Table of calculated lattice parameter a and formation energy: crystals of space group P-3m1

The values in this table come from PW91 calculations in Quantum ESPRESSO 7.5 and cover the lattice parameter a and formation energy of 6 crystals of space group P-3m1.

```
crystal	a (Å)	formation energy (eV/atom)
HfTi2CN2	3.12	-1.518
ZrNb2N3	3.16	-1.290
TiNb2N3	3.06	-1.290
HfNb2N3	3.15	-1.284
TiNbN2	2.94	-1.266
Al2Ru3Si	4.20	-0.676
```

Across these crystals, knowing the lattice parameter a tells little about the formation energy.